# Density of states near the Fermi level and lattice parameter a of crystals of space group I4/mmm that contain phosphorus

Using Quantum ESPRESSO 7.5 at the PBEsol level, we calculated the density of states near the Fermi level and lattice parameter a of 7 crystals of space group I4/mmm that contain phosphorus. The values are listed below. The mean atomic mass is not a result of the calculations. It follows directly from the chemical formula.

| crystal | DOS within 0.2 eV of the Fermi level (states/eV per atom) | mean atomic mass (u) | a (Å) |
|---|---|---|---|
| LiNi2P2 | 0.5 | 37 | 3.728 |
| CsSc2P2 | 0.6 | 57 | 4.583 |
| CsTi2P2 | 0.6 | 58 | 4.191 |
| CsV2P2 | 0.9 | 59 | 3.867 |
| LaFe2P2 | 0.7 | 63 | 3.781 |
| YRu2P2 | 0.4 | 71 | 4.007 |
| BaRu2P2 | 0.3 | 80 | 4.018 |

CsSc2P2 has the largest lattice parameter a in the table, at 4.583 Å, whereas the smallest lattice parameter a belongs to LiNi2P2, at 3.728 Å. In this table there is no clear relation between the density of states near the Fermi level and the lattice parameter a. The 3 crystals that contain caesium have a mean lattice parameter a of 4.214 Å, compared with 3.883 Å for the others.